Density, formation energy and mean nearest-neighbour distance of crystals that contain titanium

For 10 crystals that contain titanium, we calculate the density, formation energy and mean nearest-neighbour distance with PBE+D3(BJ), running the calculations in VASP, and collect the results in the table below. Unlike the other columns, the mean atomic mass needs no calculation beyond the formula itself.

```
crystal     structure  mean atomic mass (u)  density (g/cm³)  formation energy (eV/atom)  mean nearest-neighbour distance (Å)
TiW3Se6S2          Pm                  94.8            8.071                      -0.726                                 2.47
HfTiSe4         P-6m2                  90.4            6.625                      -1.059                                 2.63
HfTiSe2S2        P3m1                  74.7            5.869                      -1.369                                 2.52
TiTeS          P6_3mc                  69.2            5.161                      -0.955                                 2.54
ZrTi2Se5S        P3m1                  68.2            5.302                      -1.233                                 2.56
Ti2I2BrCl3         Pm                  67.0            3.891                      -1.451                                 2.51
TiSn3Se3S5         Pm                  66.8            4.910                      -0.630                                 2.56
Ti2Se3S            Cm                  60.8            5.062                      -1.195                                 2.47
Ti2SeS2         P-3m1                  47.8            3.614                      -0.980                                 2.33
TiSiS2           Pmm2                  35.0            3.535                      -0.747                                 2.44
```

Where the mean atomic mass is higher, the density tends to be higher too. Compare Ti2I2BrCl3 with Ti2Se3S. The mean atomic mass is higher for Ti2I2BrCl3, 67.0 u against 60.8 u, and still the density of Ti2I2BrCl3 is lower: 3.891 g/cm³ against 5.062 g/cm³. The heavier atoms of Ti2I2BrCl3 would by themselves raise its density, but they take up more room: 28.581 Å³ per atom against 19.939 Å³ in Ti2Se3S. Since density is mean atomic mass over volume per atom, the larger volume makes Ti2I2BrCl3 the less dense of the two.